The table below lists the formation energy, maximum zone-centre phonon frequency without LO shift, volume per atom and Young's modulus of 14 crystals of space group Amm2, calculated with PET-OMat-S in UPET 0.3.1.

| crystal | formation energy (eV/atom) | max. phonon at Γ, no LO shift (cm⁻¹) | volume per atom (Å³) | Young's modulus (GPa) |
|---|---|---|---|---|
| ZrMoSi3Ge | -0.31 | 300 | 15.4 | 226.47 |
| MnFeNi5Pd | -0.10 | 276 | 11.8 | 218.60 |
| Mn2Fe5Co | 0.05 | 312 | 11.3 | 206.98 |
| Ni5AgSn2 | -0.07 | 242 | 13.9 | 140.88 |
| Zr2CoAg | -0.09 | 197 | 18.6 | 68.60 |
| LaZrGa2Pb2 | -0.32 | 183 | 25.8 | 74.98 |
| La2Ni5Cu5 | -0.26 | 291 | 14.9 | 128.02 |
| Ti2AlCo2Ir | -0.51 | 371 | 13.6 | 189.56 |
| ZrTaNbN3 | -1.32 | 642 | 11.2 | 389.87 |
| NiCu5Sn2 | -0.03 | 223 | 14.1 | 112.31 |
| Co4Ru2WMo | -0.07 | 267 | 12.4 | 337.07 |
| Ni2CuAg | 0.18 | 249 | 12.7 | 111.94 |
| CuAg3Pd2Sn2 | -0.16 | 169 | 17.5 | 67.38 |
| Fe3Ni5Pt4 | -0.18 | 240 | 12.9 | 219.92 |

As a rule, the higher the maximum zone-centre phonon frequency without LO shift, the higher the Young's modulus, though not without exceptions. Fe3Ni5Pt4 and La2Ni5Cu5 break the rule: La2Ni5Cu5 has a higher maximum zone-centre phonon frequency without LO shift (291 cm⁻¹ against 240 cm⁻¹) and still a lower Young's modulus (128.02 GPa against 219.92 GPa). The 4 crystals that contain silver have a mean Young's modulus of 97.20 GPa, the others one of 210.38 GPa. Not all of these crystals may be possible to make, and calculations of this kind cannot decide that. Some exist only on paper.